**Crystals of space group P-4m2: transverse speed of sound, maximum zone-centre phonon frequency without LO shift, longitudinal speed of sound and mean nearest-neighbour distance**

The transverse speed of sound, maximum zone-centre phonon frequency without LO shift, longitudinal speed of sound and mean nearest-neighbour distance shown here for 18 crystals of space group P-4m2 come from PET-OMat-S calculations run in UPET.

| crystal | transverse speed of sound (km/s) | max. phonon at Γ, no LO shift (cm⁻¹) | longitudinal speed of sound (km/s) | mean nearest-neighbour distance (Å) |
|---|---|---|---|---|
| Fe3Co3Pb2C2 | 2.421 | 647 | 4.379 | 2.1102 |
| TiSi3C4 | 5.037 | 835 | 9.505 | 1.9168 |
| Al2Ga3InP6 | 3.539 | 451 | 6.121 | 2.4030 |
| MnFeNi3Cu3 | 2.719 | 267 | 5.267 | 2.5284 |
| Co2CuAg3Sn2 | 1.602 | 190 | 3.724 | 2.7343 |
| HfTaC2 | 2.385 | 709 | 5.019 | 2.1128 |
| InBN2 | 4.100 | 869 | 7.360 | 1.7933 |
| FeCoNi3Pt3 | 2.467 | 242 | 4.546 | 2.5975 |
| MnCo4Ni3 | 3.179 | 270 | 5.728 | 2.4747 |
| Li2FeTe2 | 1.667 | 340 | 3.100 | 2.7298 |
| Al3GaSb2As2 | 2.782 | 350 | 4.847 | 2.5718 |
| Ti3V3Tl2C2 | 2.538 | 684 | 5.158 | 2.2478 |
| Fe2Co3Ni3 | 3.151 | 275 | 5.763 | 2.4800 |
| SiGe2Sn | 2.724 | 349 | 4.637 | 2.5152 |
| RuW7 | 2.474 | 241 | 4.876 | 2.5967 |
| FeCoN2 | 2.789 | 611 | 7.205 | 1.8250 |
| Hf2CoNi3Si4 | 2.920 | 506 | 5.631 | 2.3834 |
| AlAgTe2 | 1.750 | 328 | 3.518 | 2.7094 |

The table shows a tendency for a larger mean nearest-neighbour distance to go along with a lower maximum zone-centre phonon frequency without LO shift. Compared with MnFeNi3Cu3, Li2FeTe2 has the larger mean nearest-neighbour distance (2.7298 Å against 2.5284 Å), yet its maximum zone-centre phonon frequency without LO shift, at 340 cm⁻¹ against 267 cm⁻¹, is higher. A further exception is Al3GaSb2As2: its mean nearest-neighbour distance of 2.5718 Å is larger than the 2.4747 Å of MnCo4Ni3, yet its maximum zone-centre phonon frequency without LO shift, 350 cm⁻¹, is higher than that of MnCo4Ni3 (270 cm⁻¹). A mean maximum zone-centre phonon frequency without LO shift of 719 cm⁻¹ is found for the 4 crystals that contain carbon, against 378 cm⁻¹ for the others. Maximum zone-centre phonon frequency without LO shift ranges from 190 cm⁻¹ for Co2CuAg3Sn2 to 869 cm⁻¹ for InBN2.